Computed band gap, mean nearest-neighbour distance and density in crystals that contain silver

The table below lists the band gap, mean nearest-neighbour distance and density of 12 crystals that contain silver, all calculated with r2SCAN in the unnamed code.

| crystal | structure | band gap (eV) | mean nearest-neighbour distance (Å) | density (g/cm³) |
|---|---|---|---|---|
| TaAgO3 | cubic perovskite | 2.4 | 2.14 | 9.02 |
| TaNbAg2O6 | R3 | 2.3 | 2.02 | 7.98 |
| Ag2BiSbO4 | C2 | 1.3 | 2.06 | 7.38 |
| AlAgSe2 | P6_3/mmc | 1.3 | 2.49 | 5.24 |
| AgP2 | P2_1/c | 0.8 | 2.30 | 4.96 |
| ZnAg2SnS4 | I-42m | 0.7 | 2.41 | 4.78 |
| ZnCuAgSnS4 | I-4 | 0.3 | 2.35 | 4.71 |
| AgAu2 | I4/mmm | 0.0 | 2.85 | 15.78 |
| Ag2O | antifluorite | 0.0 | 2.47 | 8.30 |
| CuAg6Pd5Sn4 | Fmm2 | 0.0 | 2.80 | 10.43 |
| CoAg | R-3m | 0.0 | 2.69 | 9.64 |
| NiCuAgSn | P2_1/m | 0.0 | 2.59 | 9.62 |

On the whole, the band gap is smaller where the mean nearest-neighbour distance is larger, although the trend is not strict. An example of an exception is provided by AlAgSe2 and ZnCuAgSnS4. The mean nearest-neighbour distance is larger for AlAgSe2 (2.49 Å) than for ZnCuAgSnS4 (2.35 Å), but the band gap is larger for AlAgSe2, at 1.3 eV against 0.3 eV. With mean nearest-neighbour distances of 2.49 Å and 2.47 Å, AlAgSe2 and Ag2O are almost alike in this respect, but their band gaps, 1.3 eV and 0.0 eV, are clearly apart.